Each of the 11 crystals that contain magnesium in this table has its mean nearest-neighbour distance and minimum direct gap from a PBE+D3 calculation run in CP2K 2026.2.

```
crystal     structure  mean nearest-neighbour distance (Å)  minimum direct gap (eV)
MgB2C2          P-3m1                               1.7879                      3.4
MgSiP2          I-42d                               2.3247                      1.4
MgF2         fluorite                               2.1724                      6.9
MgAl2C2         P-3m1                               2.0957                      3.0
CaMg2N2         P-3m1                               2.2271                      1.9
Mg3P2           Pn-3m                               2.6030                      1.2
MgGeN2         Pna2_1                               1.9298                      2.6
MgZn3Te4           Cm                               2.6732                      1.2
MgSbSe3           R-3                               2.5880                      1.0
MgGeO3           Pnma                               1.9521                      2.5
MgTe      zinc blende                               2.7966                      2.0
```

As a rule, though not without exceptions, the mean nearest-neighbour distance is smaller where the minimum direct gap is larger. MgF2 and MgGeN2 do not fit the pattern. The minimum direct gap of MgF2, 6.9 eV, is larger than that of MgGeN2, 2.6 eV, but its mean nearest-neighbour distance is larger: 2.1724 Å versus 1.9298 Å.

The same holds for MgTe compared with MgSbSe3. Although MgTe has a larger minimum direct gap (2.0 eV versus 1.0 eV), its mean nearest-neighbour distance of 2.7966 Å is larger than the value of 2.5880 Å for MgSbSe3. No other crystal in the table reaches the mean nearest-neighbour distance of MgTe, 2.7966 Å, and none falls below that of MgB2C2, 1.7879 Å.